## Computed band gap and mean nearest-neighbour distance for crystals of space group Cmcm that contain oxygen

Using WC as implemented in SIESTA, we computed the band gap and mean nearest-neighbour distance of 9 crystals of space group Cmcm that contain oxygen. The table below summarizes these values.

| crystal | band gap (eV) | mean nearest-neighbour distance (Å) |
|---|---|---|
| CaCuSO | 0.00 | 2.16 |
| SrCuO2 | 0.00 | 2.04 |
| MgSiO3 | 4.79 | 1.86 |
| BaBiClO2 | 3.15 | 2.52 |
| SrZnO2 | 2.16 | 2.12 |
| BaZnO2 | 2.29 | 2.17 |
| CaCuSeO | 0.00 | 2.21 |
| Ga2O3 | 1.14 | 1.98 |
| BaSbClO2 | 2.91 | 2.45 |

Of all the entries, BaBiClO2 reaches the largest mean nearest-neighbour distance, 2.52 Å, whereas MgSiO3 shows the smallest, 1.86 Å. No clear connection between the band gap and the mean nearest-neighbour distance emerges from these values. Whether all of these crystals can be made is not something these calculations reveal, and some of them have so far existed only on paper.